The table below lists the Young's modulus, volume per atom and elastic constant C12 of 9 crystals of space group R-3m, calculated with MACE-MPA-0+D3(BJ) in MACE.

```
crystal   Young's modulus (GPa)  volume per atom (Å³)  C12 (GPa)
MgGeN2                      317                  9.61     135.90
Sc3In2N5                    294                 11.73     126.16
CaZn3O4                     147                 10.83     128.37
MgHgO2                       78                 13.53      44.83
KYS2                         74                 25.21      23.71
Sc2Se3                       58                 23.02      20.00
Bi2S3                        44                 25.83      26.63
NaTlSe2                      43                 24.64      36.77
CuInS2                       34                 22.42      40.19
```

A higher elastic constant C12 tends to come with a smaller volume per atom in this table. It does not hold for Bi2S3 and Sc2Se3. Here the crystal with the higher elastic constant C12, Bi2S3 (26.63 GPa against 20.00 GPa), is also the one whose volume per atom is larger (25.83 Å³ against 23.02 Å³).